We calculated the minimum optical phonon frequency, shear modulus and density of 6 crystals that contain copper. The method was SevenNet-l3i5, and the program was SevenNet 0.13.0.

```
crystal            min. optical phonon at Γ (cm⁻¹)  shear modulus (GPa)  density (g/cm³)
Fe7Cu (Fm-3m)                                  101                 33.4            7.901
CoCu (Cmmm)                                    114                 64.3            8.963
BaSrCuP2 (Cmc2_1)                               50                 20.6            4.265
Zn2CuO3 (Imm2)                                  77                 21.5            5.484
Sc3CuO (Pm-3m)                                  58                 42.0            4.405
MgCu2SiO4 (P-3m1)                               60                 39.9            4.648
```

The density is highest for CoCu (8.963 g/cm³) and lowest for BaSrCuP2 (4.265 g/cm³). Sorted by density, the crystals stand in exactly the same order as sorted by minimum optical phonon frequency. There is no exception. Group the crystals that contain oxygen. There are 3 of them, with a mean density of 4.846 g/cm³. The others average 7.043 g/cm³.